# Crystals of space group P-3m1: calculated minimum direct gap, density, maximum zone-centre phonon frequency without LO shift and minimum optical phonon frequency

Calculations with PBE+D3(BJ) in the unnamed plane-wave code supply the minimum direct gap, density, maximum zone-centre phonon frequency without LO shift and minimum optical phonon frequency of 10 crystals of space group P-3m1, and the table collects the results.

```
crystal,minimum direct gap (eV),density (g/cm³),"max. phonon at Γ, no LO shift (cm⁻¹)",min. optical phonon at Γ (cm⁻¹)
W2SeS3,1.69,8.340,432.6,19
Al2SeS2,0.47,2.976,511.7,-111
PtSnS4,1.30,6.079,348.1,34
GaInSe2,0.42,5.280,263.7,18
Y2SeS2,1.91,3.321,303.2,-38
CdH2O2,2.06,4.856,3665.6,228
W2TeSe3,0.95,9.700,300.2,17
HfSnS4,1.62,5.322,353.4,26
W2Se3S,0.96,9.171,412.6,18
WMoO4,1.23,8.285,726.1,16
```

W2TeSe3 stands out with a density of 9.700 g/cm³, the highest in the table, while the density of Al2SeS2, at 2.976 g/cm³, is the lowest. In this table, the minimum optical phonon frequency and the density show no clear relation to each other. Averaged over the 4 crystals that contain tungsten, the density comes to 8.874 g/cm³. The remaining crystals give a mean of 4.639 g/cm³. By convention, imaginary phonon frequencies are written in the table as negative numbers, and a structure that has them is not stable in the form shown.